# Calculated ionisation energy and band gap of films that contain aluminium

Here we look at 11 films that contain aluminium. For each one, PBE calculations in GPAW 26.7.0 gave the ionisation energy and band gap shown in the table. The structures themselves were relaxed with PBEsol, not with the method used for the values.

| crystal | crystal structure | film | ionisation energy (eV) | band gap (eV) |
|---|---|---|---|---|
| AlIn4Sb5(100) | Imm2 | 6.9 Å | 4.52 | 0.19 |
| AlGa2P2N(100) | Imm2 | 7.2 Å | 5.08 | 0.51 |
| AlGa2Sb3(010) | Imm2 | 19.5 Å | 4.43 | 0.57 |
| Al2Ga4Sb3As3(010) | Cm | 12.5 Å | 4.59 | 0.66 |
| GaAlN2(110) | – | 10 Å, Al at the surface | 4.37 | 0.80 |
| InAlN2(11-20) | R3m | 8.2 Å | 5.10 | 0.86 |
| Al4GaAs5(100) | Imm2 | 8.0 Å | 5.28 | 1.13 |
| AlBN2(010) | Pmc2_1 | 5.0 Å | 5.16 | 1.94 |
| Al2PN(11-20) | P3m1 | 3.5 Å | 5.73 | 2.65 |
| Al2O3(11-20) | R-3 | 7.2 Å | 7.24 | 3.65 |
| TaAlO4(010) | Pbcn | 5.6 Å | 7.54 | 4.35 |

Crystals with a higher ionisation energy mostly have a larger band gap as well. One pair that goes against it is AlGa2P2N(100) (ionisation energy 5.08 eV, band gap 0.51 eV) and GaAlN2(110) (ionisation energy 4.37 eV, band gap 0.80 eV). AlGa2P2N(100) has the higher ionisation energy, yet its band gap is smaller. The highest ionisation energy in the table belongs to TaAlO4(010) (7.54 eV), the lowest to GaAlN2(110) (4.37 eV). Averaged over the 3 crystals that contain antimony, the ionisation energy is 4.51 eV. The remaining crystals average 5.69 eV.